# Minimum direct gap and electron affinity of films that contain iodine

Below are the minimum direct gap and electron affinity of 15 films that contain iodine. Each value comes from an HSE06@PBE calculation carried out in GPAW 26.7.0. The crystal structures had been relaxed beforehand with a different method, r2SCAN.

```
crystal         crystal structure                     film  minimum direct gap (eV)  electron affinity (eV)
CaI2(001)                    Pnnm                   11.4 Å                     4.67                   1.958
CsBaI3(100)                  Pnma                    9.1 Å                     4.62                   2.014
CsK2I3(001)                     –   12 Å, K at the surface                     4.50                   1.917
Rb2ICl(110)                P4/mmm                   14.6 Å                     4.50                   1.421
Cs2IBr(110)                P4/mmm                    9.3 Å                     4.50                   1.283
KIO3(11-20)                   R3m                   12.3 Å                     4.22                   2.587
CsI3(001)                    Pnma                   10.5 Å                     2.78                   3.786
TlI(110)                CsCl type                    8.9 Å                     2.61                   3.608
InI(001)                     Cmcm                    9.3 Å                     2.33                   3.285
Cd2PI(11-20)                 P3m1                    8.7 Å                     2.06                   3.686
CsAg2I3(001)                    –  12 Å, Ag at the surface                     1.89                   5.271
AuTeI(001)                 P2_1/c                   14.3 Å                     1.65                   4.762
Cs2PtI6(111)                Fm-3m                   13.0 Å                     1.56                   4.488
RbAuI3(100)                  C2/m                   17.6 Å                     1.24                   4.427
Rb2SiI5Br(100)               I4mm                   15.8 Å                     1.20                   5.096
```

The largest electron affinity belongs to CsAg2I3(001) (5.271 eV) and the smallest to Cs2IBr(110) (1.283 eV). On the whole, the minimum direct gap is smaller where the electron affinity is larger, although the rule is not strict. One exception is CaI2(001), which has a larger electron affinity than Cs2IBr(110) (1.958 eV against 1.283 eV) but a larger minimum direct gap (4.67 eV against 4.50 eV).